Using VASP at the SCAN level, the effective electron mass, mean nearest-neighbour distance and band gap were worked out for 12 crystals that contain tungsten, as the table shows. The average atomic mass came from the formula alone, not from the calculations.

```
crystal,structure,electron mass (mₑ),mean nearest-neighbour distance (Å),band gap (eV),mean atomic mass (u)
WSe3,P-42_1m,1.7,2.29,0.61,105
NiWPb2O6,Fm-3m,2.2,2.10,2.30,75
BaWMoPbO8,I-4,2.0,1.93,3.80,63
Hf2WMoO10,Pm,1.0,1.87,1.25,57
In6WO12,R-3,0.3,2.02,2.60,56
SrWO4,I4_1/a,3.0,1.92,4.88,56
WSnO5,I4mm,1.3,1.85,2.52,55
Sr2NiWO6,Fm-3m,2.6,2.10,2.54,51
ZrWO5,I4mm,0.5,1.87,1.75,51
CaWO4,I4_1/a,3.3,1.90,4.48,48
WMoO6,C2/m,0.3,1.89,0.60,47
BeWO4,F-43m,2.8,1.64,5.13,43
```

Broadly, the crystals with the larger band gaps were also those with the larger effective electron masses. One exception was In6WO12 compared with WSe3. Its band gap was larger, at 2.60 eV versus 0.61 eV, but its effective electron mass, at 0.3 mₑ, was smaller than the 1.7 mₑ of WSe3. The band gap hardly separated WSe3 from WMoO6 (0.61 eV against 0.60 eV). The effective electron mass did, at 1.7 mₑ against 0.3 mₑ.